Crystals of the CsCl type that contain silicon, calculated Debye temperature and lattice parameter a

For 6 crystals of the CsCl type that contain silicon, Debye temperature and lattice parameter a were calculated with PET-OMAD-S using UPET and are tabulated below.

| crystal | elastic Debye temperature (K) | a (Å) |
|---|---|---|
| OsSi | 438 | 2.934 |
| MnSi | 594 | 2.767 |
| RuSi | 520 | 2.909 |
| FeSi | 655 | 2.733 |
| PtSi | 155 | 3.052 |
| PdSi | 209 | 3.027 |

The highest Debye temperature belongs to FeSi, at 655 K. The lowest Debye temperature belongs to PtSi, at 155 K. The order by Debye temperature is the exact reverse of the order by lattice parameter a.